Defect formation energy and outward shift of the neighbours: calculated values for point defects in crystals that contain aluminium

Below are the defect formation energy and outward shift of the neighbours of 19 point defects in crystals that contain aluminium. Each value was computed with PET-OMat-S in UPET 0.3.1.

```
crystal     crystal structure                                                       defect  defect formation energy (eV)  mean outward shift of neighbours (Å)
Al2GaN3                Cmc2_1   Ga-on-N antisite (next to 1 Al and 3 Ga), cell of 24 atoms                         7.961                                 0.289
AlGa4InN6                  Cm                   Ga vacancy (site 2 of 4), cell of 35 atoms                         7.121                                 0.205
Al3In5N8                   Cm                   In vacancy (site 3 of 5), cell of 31 atoms                         5.718                                 0.169
Al2Ga3P5                  R3m                   Al vacancy (site 2 of 2), cell of 29 atoms                         4.826                                −0.092
Al2AsP                    R3m          Al vacancy (next to 3 As and 1 P), cell of 27 atoms                         4.179                                −0.164
AlP               zinc blende                                 Al vacancy, cell of 31 atoms                         4.054                                −0.042
AlGaInP3                 P3m1          P vacancy (next to 1 Al and 3 Ga), cell of 23 atoms                         3.213                                −0.104
Al4GaInN6                P3m1            In-on-Al antisite (site 1 of 4), cell of 36 atoms                         3.157                                 0.208
AlGa2Sb3                 P3m1                  Sb vacancy (next to 4 Ga), cell of 23 atoms                         2.559                                −0.201
Ti4Al3Ga                 Cmmm   Al vacancy (next to 3 Al, 1 Ga and 8 Ti), cell of 31 atoms                         2.483                                −0.007
ScAl2P3                 P-6m2                          Al-on-Sc antisite, cell of 24 atoms                         2.476                                −0.035
Ti2AlNi2Sb                R3m            Ni-on-Ti antisite (site 2 of 2), cell of 24 atoms                         2.030                                −0.011
AlGa2As2P                P3m1           Ga-on-As antisite (next to 4 Ga), cell of 24 atoms                         1.849                                 0.018
Al3CoNi2                P-3m1  Ni-on-Al antisite (next to 2 Co and 6 Ni), cell of 36 atoms                         1.035                                 0.026
YAlSi                    Cmcm                           Y-on-Al antisite, cell of 36 atoms                         0.694                                 0.077
Al2Cu                    Cmmm                                 Cu vacancy, cell of 35 atoms                         0.568                                −0.016
Hf2Al3Cu                 R-3m                          Cu-on-Al antisite, cell of 24 atoms                         0.540                                −0.051
NbAlCo2                P4/mmm                          Al-on-Co antisite, cell of 32 atoms                         0.434                                 0.042
ScAl2InN4                 I-4                          Sc-on-In antisite, cell of 32 atoms                        −3.179                                −0.068
```

The Ga-on-N antisite in Al2GaN3 has the highest defect formation energy in the table (7.961 eV). The lowest defect formation energy is found for the Sc-on-In antisite in ScAl2InN4 (−3.179 eV). Here the outward shift of the neighbours and the defect formation energy do not vary together in any recognizable way. The defects carry no charge, and the atoms added or removed are exchanged with the pure elements.